### Calculated density, band gap and lattice parameter a of crystals of space group P3_121

The density, band gap and lattice parameter a reported here for 7 crystals of space group P3_121 are calculated values. They were obtained with GPAW 26.7.0, using r2SCAN.

```
crystal,density (g/cm³),band gap (eV),a (Å)
GeSe2,4.7,1.5,6.1821
SiSe2,4.0,2.0,6.0608
B2Se3,3.9,2.0,5.8220
GeS2,3.2,2.3,5.8810
AlPO4,2.6,6.5,4.9440
B2O3,2.5,7.4,4.3405
TiO2,2.2,3.9,5.7106
```

In general, a larger lattice parameter a is accompanied by a smaller band gap. This trend is not followed by GeS2 and B2Se3. For GeS2, the lattice parameter a is 5.8810 Å and the band gap is 2.3 eV, while for B2Se3 they are 5.8220 Å and 2.0 eV. Thus the lattice parameter a of GeS2 is larger, but its band gap is larger. A mean band gap of 5.9 eV is obtained for the 3 crystals that contain oxygen, compared with 1.9 eV for the rest.